This page collects calculated values of surface energy and mean nearest-neighbour distance for 9 films with (10-10) faces that contain tungsten. All calculations were carried out in UPET 0.3.1 with PET-OMat-S.

| crystal | crystal structure | film | surface energy (J/m²) | mean nearest-neighbour distance (Å) |
|---|---|---|---|---|
| WN(10-10) | wurtzite | 7.5 Å | 1.2 | 1.989 |
| TiWN2(10-10) | P-3m1 | 7.3 Å | 1.6 | 2.096 |
| TaW2N3(10-10) | P-62m | 4.3 Å | 2.0 | 2.097 |
| WMoC2(10-10) | P-3m1 | 10.1 Å | 2.2 | 2.147 |
| Cu5W(10-10) | P6_322 | 3.9 Å | 1.8 | 2.464 |
| TiWGe(10-10) | P-62m | 18.2 Å | 2.1 | 2.587 |
| NbW2(10-10) | P-3m1 | 7.8 Å | 3.3 | 2.608 |
| Al5W(10-10) | P6_322 | 4.2 Å | 1.9 | 2.634 |
| TaW6(10-10) | R-3 | 10.3 Å | 3.3 | 2.675 |

- Among the crystals listed, TaW6(10-10) has the largest mean nearest-neighbour distance, at 2.675 Å, while WN(10-10) has the smallest, at 1.989 Å.
- The mean nearest-neighbour distances and surface energies broadly follow each other: where the mean nearest-neighbour distance is larger, the surface energy is mostly higher too.
- The trend does not hold for Al5W(10-10) and WMoC2(10-10). Although the mean nearest-neighbour distance of Al5W(10-10) is larger (2.634 Å compared with 2.147 Å), its surface energy of 1.9 J/m² is lower than the 2.2 J/m² of WMoC2(10-10).
- A second departure is seen for Cu5W(10-10) relative to TaW2N3(10-10): the mean nearest-neighbour distance of Cu5W(10-10) is larger, 2.464 Å versus 2.097 Å, whereas its surface energy is lower, 1.8 J/m² versus 2.0 J/m².
- Although their mean nearest-neighbour distances are almost equal, at 2.587 Å and 2.608 Å, TiWGe(10-10) and NbW2(10-10) differ markedly in surface energy: 2.1 J/m² against 3.3 J/m².